### Computed density and mean nearest-neighbour distance for crystals of space group I4/mcm

Below are 13 crystals of space group I4/mcm. The density and mean nearest-neighbour distance in the table come from PET-OMat-S calculations run in UPET 0.3.1. The calculations do not produce the mean atomic mass. It is taken from the formula.

| crystal | mean atomic mass (u) | density (g/cm³) | mean nearest-neighbour distance (Å) |
|---|---|---|---|
| CaMnO3 | 29 | 4.387 | 2.02 |
| MnSi2 | 37 | 4.864 | 2.42 |
| Mn2C | 41 | 7.873 | 2.09 |
| SrNbO3 | 46 | 5.598 | 2.18 |
| AgSi2 | 55 | 5.198 | 2.51 |
| V5Ge3 | 59 | 7.037 | 2.50 |
| Zr2Cu | 82 | 7.122 | 2.73 |
| Nb5Ge3 | 85 | 8.326 | 2.69 |
| TiSn2 | 95 | 6.922 | 2.90 |
| Ta2B | 124 | 14.964 | 2.48 |
| Hf2Si | 128 | 11.394 | 2.73 |
| Ta5Ge3 | 140 | 13.865 | 2.64 |
| In5Bi3 | 150 | 8.350 | 3.26 |

There is a tendency for the mean nearest-neighbour distance to be larger where the mean atomic mass is higher. Ta2B has a higher mean atomic mass than Zr2Cu (124 u vs. 82 u), yet the mean nearest-neighbour distance of Ta2B is smaller: 2.48 Å vs. 2.73 Å. The comparison of Ta5Ge3 with TiSn2 likewise goes against the trend. The mean atomic mass of Ta5Ge3 is higher (140 u vs. 95 u), yet the mean nearest-neighbour distance of Ta5Ge3 is smaller (2.64 Å vs. 2.90 Å). For V5Ge3 2.50 Å, Nb5Ge3 2.69 Å, Ta5Ge3 2.64 Å, where only one element moves down the group, the mean nearest-neighbour distance goes up at some steps and down at others.